# Calculated density, formation energy and mean nearest-neighbour distance of crystals of space group Im-3m

Using r2SCAN+D4 calculations run in VASP 6.6.1, the density, formation energy and mean nearest-neighbour distance were determined for 6 crystals of space group Im-3m. The results are shown below. The mean atomic mass listed in the table is obtained from the formula, not from the calculations.

<table>
<tr><th>crystal</th><th>density (g/cm³)</th><th>mean atomic mass (u)</th><th>formation energy (eV/atom)</th><th>mean nearest-neighbour distance (Å)</th></tr>
<tr><td>K4BrCl3</td><td>2.575</td><td>42.83</td><td>-2.1646</td><td>3.298</td></tr>
<tr><td>K4Br3Cl</td><td>2.996</td><td>53.94</td><td>-2.0944</td><td>3.386</td></tr>
<tr><td>AgTe3</td><td>7.258</td><td>122.67</td><td>-0.0112</td><td>3.039</td></tr>
<tr><td>AgSe3</td><td>6.861</td><td>86.20</td><td>0.0403</td><td>2.753</td></tr>
<tr><td>Se3S</td><td>5.392</td><td>67.24</td><td>0.3145</td><td>2.746</td></tr>
<tr><td>SeS3</td><td>4.015</td><td>43.79</td><td>0.4694</td><td>2.626</td></tr>
</table>

Of the crystals listed, K4Br3Cl has the largest mean nearest-neighbour distance (3.386 Å), while the smallest mean nearest-neighbour distance belongs to SeS3 (2.626 Å). In these crystals, a larger mean nearest-neighbour distance generally goes along with a lower formation energy. A counterexample is provided by K4Br3Cl, whose mean nearest-neighbour distance of 3.386 Å is larger than the 3.298 Å of K4BrCl3, while its formation energy of -2.0944 eV/atom is higher than that of K4BrCl3, which is -2.1646 eV/atom.